# Calculated distance to the site's neighbours and density of states near the Fermi level for point defects in crystals that contain silicon

The table lists the distance to the site's neighbours and density of states near the Fermi level of 15 point defects in crystals that contain silicon, calculated with PBEsol in VASP 6.6.1.

| crystal | crystal structure | defect | mean distance to neighbours (Å) | DOS within 0.4 eV of the Fermi level (states/eV per atom) |
|---|---|---|---|---|
| YSi3 | I4/mmm | 12.5% Hf | 2.878 | 0.381 |
| SiGeSn2 | Pmm2 | 25% Sb | 2.748 | 0.185 |
| Si2GeSn2 | Imm2 | 25% In | 2.729 | 0.190 |
| ZrPt3Si4 | Pm | Nb-doped, −3% biaxial strain in the (001) plane, cell of 32 atoms | 2.713 | 0.443 |
| Ti3VSi4 | Pmmm | 16.7% Mn | 2.676 | 0.696 |
| HfTi3Be4Si4 | P2/m | Nb-doped, cell of 24 atoms | 2.673 | 0.270 |
| TiCoSi | P-62m | 16.7% Ru | 2.646 | 0.682 |
| CoNiSi4 | Pmmn | Sb-doped, cell of 24 atoms | 2.634 | 0.185 |
| TaSiAs | P4/nmm | Ge-doped, +1% biaxial strain in the (001) plane, cell of 24 atoms | 2.595 | 0.250 |
| Ti3V2Si3 | P6_3/mcm | W-doped, cell of 32 atoms | 2.558 | 0.688 |
| CaPd2Si2 | I4/mmm | Ge-doped, cell of 25 atoms | 2.499 | 0.512 |
| YRh2Si2 | I4/mmm | Pt-doped, cell of 25 atoms | 2.429 | 0.433 |
| HfTiSiC | Pmn2_1 | 25% O | 2.361 | 0.489 |
| Si3GeC2 | Cm | In-doped, cell of 24 atoms | 2.164 | 0.116 |
| Si5C | Imm2 | 20% B | 2.024 | 0.087 |

Values of the density of states near the Fermi level lie between 0.087 states/eV per atom, for Si5C with 20% B, and 0.696 states/eV per atom, for Ti3VSi4 with 16.7% Mn. No systematic trend connects the density of states near the Fermi level with the distance to the site's neighbours in the table. Crystals that contain titanium, 5 in number, have a mean density of states near the Fermi level of 0.565 states/eV per atom, whereas the others have one of 0.278 states/eV per atom.